**Crystals with the zinc-blende structure: calculated maximum zone-centre phonon frequency without LO shift and mean nearest-neighbour distance**

Here are the maximum zone-centre phonon frequency without LO shift and mean nearest-neighbour distance I calculated for 8 crystals with the zinc-blende structure, using HSE06 as implemented in VASP.

| crystal | max. phonon at Γ, no LO shift (cm⁻¹) | mean nearest-neighbour distance (Å) |
|---|---|---|
| ZnSe | 202.48 | 2.47 |
| BP | 843.10 | 1.96 |
| CdTe | 136.93 | 2.84 |
| InP | 299.47 | 2.55 |
| BN | 1082.37 | 1.56 |
| BAs | 720.46 | 2.07 |
| AlSb | 320.29 | 2.67 |
| SiGe | 421.75 | 2.40 |

The mean nearest-neighbour distance ranges from 1.56 Å for BN up to 2.84 Å for CdTe. The mean nearest-neighbour distance and the maximum zone-centre phonon frequency without LO shift broadly run against each other here, so that a larger mean nearest-neighbour distance usually comes with a lower maximum zone-centre phonon frequency without LO shift. AlSb and ZnSe go against the trend. With a mean nearest-neighbour distance of 2.67 Å, AlSb lies above ZnSe at 2.47 Å, while its maximum zone-centre phonon frequency without LO shift is higher, at 320.29 cm⁻¹ against 202.48 cm⁻¹.